# The elastic constant C44 and maximum zone-centre phonon frequency without LO shift of crystals of three elements from calculation

We calculated the elastic constant C44 and maximum zone-centre phonon frequency without LO shift of 13 crystals of three elements with PET-OMAD-S in UPET 0.3.1 and list the results below.

```
crystal,structure,C44 (GPa),"max. phonon at Γ, no LO shift (cm⁻¹)"
TaWC,P3m1,103,669
YSc2N3,I4/mmm,143,602
MgCdTe2,P-4m2,16,252
HfNiSi,half-Heusler,79,305
K2NiCl4,P4/mmm,6,365
TaNb2Ru3,P4/mmm,56,220
HgSnSe2,P4/mmm,14,142
Zr4AlIn,P-6m2,44,276
CaPd2Ge2,I4/mmm,34,241
Sc2InN3,P-3m1,94,617
RbInSe2,R-3m,20,184
Nb2SiC,P4/mmm,53,500
MgZnCu6,P4/mmm,79,310
```

The elastic constant C44 ranges from 6 GPa for K2NiCl4 to 143 GPa for YSc2N3. Crystals with a higher elastic constant C44 tend to have a higher maximum zone-centre phonon frequency without LO shift as well. Compared with K2NiCl4, TaNb2Ru3 has a higher elastic constant C44 (56 GPa against 6 GPa) but a lower maximum zone-centre phonon frequency without LO shift (220 cm⁻¹ against 365 cm⁻¹), contrary to the trend.